# Films with (001) faces, with calculated band gap, ionisation energy and electron affinity

Listed here are 12 films with (001) faces together with their band gap, ionisation energy and electron affinity. The values were computed with revTPSS in VASP. Before these calculations, the structures were relaxed with r2SCAN, which is not the method used here.

```json
[
  {"crystal": "GeO2(001)", "crystal structure": "rutile", "film": "7.2 Å", "band gap (eV)": 0.86, "ionisation energy (eV)": 6.980, "electron affinity (eV)": 6.1},
  {"crystal": "SnO2(001)", "crystal structure": "P4_2/mnm", "film": "6.4 Å", "band gap (eV)": 1.01, "ionisation energy (eV)": 6.819, "electron affinity (eV)": 5.8},
  {"crystal": "MgTi2O5(001)", "crystal structure": "Cmcm", "film": "15.0 Å", "band gap (eV)": 2.41, "ionisation energy (eV)": 6.028, "electron affinity (eV)": 3.6},
  {"crystal": "Ag4WO4(001)", "crystal structure": "I4/mmm", "film": "4.8 Å", "band gap (eV)": 1.42, "ionisation energy (eV)": 5.150, "electron affinity (eV)": 3.7},
  {"crystal": "Pb3Se2S(001)", "crystal structure": "Immm", "film": "19.2 Å", "band gap (eV)": 0.31, "ionisation energy (eV)": 4.491, "electron affinity (eV)": 4.2},
  {"crystal": "CsClO4(001)", "crystal structure": "F-43m", "film": "12.1 Å", "band gap (eV)": 5.97, "ionisation energy (eV)": 7.049, "electron affinity (eV)": 1.1},
  {"crystal": "CsAgCl2(001)", "crystal structure": "Cmcm", "film": "11.1 Å", "band gap (eV)": 2.92, "ionisation energy (eV)": 5.433, "electron affinity (eV)": 2.5},
  {"crystal": "PbF2(001)", "crystal structure": "Pnma", "film": "11.5 Å", "band gap (eV)": 4.44, "ionisation energy (eV)": 6.269, "electron affinity (eV)": 1.8},
  {"crystal": "AlSiP3(001)", "crystal structure": "Pnma", "film": "6.1 Å", "band gap (eV)": 1.29, "ionisation energy (eV)": 5.204, "electron affinity (eV)": 3.9},
  {"crystal": "InI(001)", "crystal structure": "Cmcm", "film": "11.7 Å", "band gap (eV)": 1.84, "ionisation energy (eV)": 5.302, "electron affinity (eV)": 3.5},
  {"crystal": "PbS(001)", "crystal structure": "rock salt", "film": "14.9 Å", "band gap (eV)": 0.86, "ionisation energy (eV)": 4.314, "electron affinity (eV)": 3.5},
  {"crystal": "NaIO4(001)", "crystal structure": "I4_1/a", "film": "8.8 Å", "band gap (eV)": 2.63, "ionisation energy (eV)": 8.337, "electron affinity (eV)": 5.7}
]
```

As a tendency, the crystals whose electron affinity is larger show a smaller band gap. An exception is found in NaIO4(001) and PbS(001): the electron affinity of NaIO4(001) is larger (5.7 eV against 3.5 eV), but its band gap of 2.63 eV is larger than the 0.86 eV of PbS(001). Among these crystals the electron affinity is largest for GeO2(001) (6.1 eV) and smallest for CsClO4(001) (1.1 eV).